A table of formation energy and maximum atomic spin moment for crystals that contain cobalt

The table gives calculated formation energy and maximum atomic spin moment for 13 crystals that contain cobalt. The calculations were done in Quantum ESPRESSO 7.5 at the PBE level.

```json
[
  {"crystal": "MnCoP", "structure": "Pnma", "formation energy (eV/atom)": -0.64, "max. spin moment of an atom (μB)": 2.7},
  {"crystal": "CoCu6Ag", "structure": "P4/mmm", "formation energy (eV/atom)": 0.13, "max. spin moment of an atom (μB)": 1.4},
  {"crystal": "Co5Cu", "structure": "Cm", "formation energy (eV/atom)": 0.07, "max. spin moment of an atom (μB)": 1.7},
  {"crystal": "Fe2Co2NiPd", "structure": "P4/mmm", "formation energy (eV/atom)": 0.02, "max. spin moment of an atom (μB)": 2.8},
  {"crystal": "Al4Co2NiCuRu4", "structure": "C2/m", "formation energy (eV/atom)": -0.29, "max. spin moment of an atom (μB)": 1.1},
  {"crystal": "MnFe2Co2Ni", "structure": "P4/mmm", "formation energy (eV/atom)": -0.02, "max. spin moment of an atom (μB)": 3.1},
  {"crystal": "MnCoCl2F2", "structure": "Cmmm", "formation energy (eV/atom)": -1.42, "max. spin moment of an atom (μB)": 4.0},
  {"crystal": "In2Co3", "structure": "R-3m", "formation energy (eV/atom)": 0.12, "max. spin moment of an atom (μB)": 1.4},
  {"crystal": "MnZnCo4S8", "structure": "F-43m", "formation energy (eV/atom)": -0.51, "max. spin moment of an atom (μB)": 3.6},
  {"crystal": "Fe14CoNi", "structure": "Cmmm", "formation energy (eV/atom)": -0.02, "max. spin moment of an atom (μB)": 2.6},
  {"crystal": "CoNi2Cu2", "structure": "I4/mmm", "formation energy (eV/atom)": 0.10, "max. spin moment of an atom (μB)": 1.8},
  {"crystal": "Co3Tc", "structure": "Imm2", "formation energy (eV/atom)": 0.11, "max. spin moment of an atom (μB)": 1.1},
  {"crystal": "Rb4CoAuC4", "structure": "P-3m1", "formation energy (eV/atom)": 0.18, "max. spin moment of an atom (μB)": 0.5}
]
```

Most of the time, the crystals whose maximum atomic spin moment is larger are the ones whose formation energy is lower. This does not hold for CoNi2Cu2 and Al4Co2NiCuRu4, though: the maximum atomic spin moment of CoNi2Cu2 is larger (1.8 μB compared with 1.1 μB), yet its formation energy is higher than that of Al4Co2NiCuRu4 (0.10 eV/atom compared with -0.29 eV/atom).

Looking at the maximum atomic spin moment, the two ends are MnCoCl2F2 (4.0 μB) and Rb4CoAuC4 (0.5 μB). The 4 crystals that contain manganese have a mean maximum atomic spin moment of 3.4 μB, compared with 1.6 μB for the others.